### Computed effective electron mass, density and band gap for crystals that contain oxygen

The table below lists the effective electron mass, density and band gap of 16 crystals that contain oxygen, calculated with r2SCAN in VASP 6.6.1.

<table>
<tr><th>crystal</th><th>electron mass (mₑ)</th><th>density (g/cm³)</th><th>band gap (eV)</th></tr>
<tr><td>Zn3CdO4 (R3m)</td><td>0.12</td><td>6.00</td><td>0.50</td></tr>
<tr><td>LaZnPO (P4/nmm)</td><td>0.26</td><td>5.76</td><td>0.92</td></tr>
<tr><td>AlCdNO (Pmc2_1)</td><td>0.24</td><td>5.49</td><td>1.15</td></tr>
<tr><td>MgZn3O4 (P3m1)</td><td>0.24</td><td>4.98</td><td>1.67</td></tr>
<tr><td>HfGa2MoO8 (Cm)</td><td>2.15</td><td>5.94</td><td>1.90</td></tr>
<tr><td>SiSn3O8 (R-3)</td><td>0.21</td><td>7.04</td><td>2.04</td></tr>
<tr><td>LuY2ScO6 (I-42m)</td><td>0.89</td><td>5.83</td><td>2.27</td></tr>
<tr><td>Ca2TaBiO6 (C2/m)</td><td>0.50</td><td>6.72</td><td>2.67</td></tr>
<tr><td>Sc2CdO4 (R3m)</td><td>0.49</td><td>4.71</td><td>2.68</td></tr>
<tr><td>SrCaZrTiO6 (F-43m)</td><td>0.63</td><td>4.68</td><td>2.94</td></tr>
<tr><td>HfSi2SnO8 (Cmmm)</td><td>0.41</td><td>6.67</td><td>3.65</td></tr>
<tr><td>SiGe3N4O2 (P1)</td><td>0.37</td><td>4.17</td><td>3.86</td></tr>
<tr><td>CaAs2O6 (P-31m)</td><td>0.47</td><td>4.57</td><td>4.40</td></tr>
<tr><td>Mg2PbS3O12 (P6_3/m)</td><td>1.60</td><td>3.92</td><td>4.84</td></tr>
<tr><td>CaMg2S3O12 (P6_3/m)</td><td>0.68</td><td>2.85</td><td>6.64</td></tr>
<tr><td>MgBe3O4 (I-42m)</td><td>0.48</td><td>3.01</td><td>6.68</td></tr>
</table>

Across the table, the density is usually lower where the band gap is larger. Compared with MgZn3O4, HfSi2SnO8 has a larger band gap (3.65 eV versus 1.67 eV) but a higher density (6.67 g/cm³ versus 4.98 g/cm³), contrary to the general pattern. A further exception is Ca2TaBiO6, whose band gap of 2.67 eV is larger than the 0.92 eV of LaZnPO, yet whose density of 6.72 g/cm³ is higher than that of LaZnPO (5.76 g/cm³). Although the band gap of Ca2TaBiO6 (2.67 eV) is close to that of Sc2CdO4 (2.68 eV), the two crystals differ markedly in density, with 6.72 g/cm³ and 4.71 g/cm³.

From calculations alone, it cannot be told whether all of these crystals can be made, and a number of them exist only on paper.